For 7 crystals that contain selenium, the band gap, volume per atom and density given below were obtained from r2SCAN calculations performed with the unnamed code.

| crystal | structure | band gap (eV) | volume per atom (Å³) | density (g/cm³) |
|---|---|---|---|---|
| IrSe2 | rutile | 0.0 | 20.746 | 9.34 |
| Cd6SeS5 | P-62m | 1.1 | 21.036 | 6.01 |
| Zr4Se3S5 | P1 | 0.9 | 21.935 | 4.81 |
| NiAg2GeSe4 | Pmn2_1 | 0.0 | 23.547 | 5.84 |
| GeSe2 | P3_121 | 1.5 | 27.377 | 4.66 |
| ZnHg3Te2SeS | Cm | 0.0 | 29.579 | 7.25 |
| Hg6TeSe5 | P3m1 | 0.0 | 30.558 | 7.82 |

Within this set, the volume per atom does not vary in any consistent way with the band gap. The largest volume per atom in the table is that of Hg6TeSe5, at 30.558 Å³, whereas IrSe2, at 20.746 Å³, has the smallest.